## Calculated maximum atomic spin moment and maximum shift of a host atom for point defects in crystals that contain nitrogen

Calculated quantities: maximum atomic spin moment and maximum shift of a host atom. Set: 13 point defects in crystals that contain nitrogen. Method: r2SCAN. Program: VASP.

<table>
<tr><th>crystal</th><th>crystal structure</th><th>defect</th><th>max. spin moment of an atom (μB)</th><th>max. shift of a host atom (Å)</th></tr>
<tr><td>Al5InN6</td><td>Cm</td><td>N vacancy (site 3 of 6), cell of 35 atoms</td><td>0.099</td><td>0.143</td></tr>
<tr><td>Si3Sn3N8</td><td>C2</td><td>N vacancy (site 1 of 4), cell of 27 atoms</td><td>0.137</td><td>0.351</td></tr>
<tr><td>Si5SnN8</td><td>R-3m</td><td>N vacancy (next to 4 Si), cell of 27 atoms</td><td>0.222</td><td>0.119</td></tr>
<tr><td>KMgScN2</td><td>P-4m2</td><td>Mg vacancy, cell of 39 atoms</td><td>0.257</td><td>0.287</td></tr>
<tr><td>YSc2In3N6</td><td>Cm</td><td>Sc vacancy (site 1 of 2), cell of 23 atoms</td><td>0.373</td><td>0.215</td></tr>
<tr><td>GaInN2</td><td>I-42d</td><td>Ga vacancy, cell of 31 atoms</td><td>0.496</td><td>0.248</td></tr>
<tr><td>Al3Ga2InN6</td><td>Cm</td><td>Al vacancy (site 2 of 3), cell of 35 atoms</td><td>0.504</td><td>0.316</td></tr>
<tr><td>ScInN2</td><td>Pmc2_1</td><td>In vacancy, cell of 31 atoms</td><td>0.515</td><td>0.210</td></tr>
<tr><td>AlIn2N3</td><td>P3m1</td><td>Al vacancy (site 2 of 2), cell of 35 atoms</td><td>0.562</td><td>0.610</td></tr>
<tr><td>ScAl2Ga3N6</td><td>Cm</td><td>Ga vacancy (site 3 of 3), cell of 35 atoms</td><td>0.563</td><td>0.249</td></tr>
<tr><td>Ga3InN4</td><td>P3m1</td><td>Ga vacancy (site 3 of 3), cell of 31 atoms</td><td>0.574</td><td>0.225</td></tr>
<tr><td>AlIn2PN2</td><td>Cm</td><td>Al vacancy (next to 1 N), cell of 35 atoms</td><td>0.589</td><td>0.632</td></tr>
<tr><td>AlGa3In4N8</td><td>P3m1</td><td>In vacancy (site 2 of 4), cell of 47 atoms</td><td>0.619</td><td>0.137</td></tr>
</table>

Of all entries, the In vacancy in AlGa3In4N8 has the largest maximum atomic spin moment, 0.619 μB, and the N vacancy in Al5InN6 the smallest, 0.099 μB. No clear relation between maximum shift of a host atom and maximum atomic spin moment is seen in this table. For the subset of 5 crystals that contain gallium, the average maximum atomic spin moment is 0.551 μB. The complementary subset averages 0.344 μB.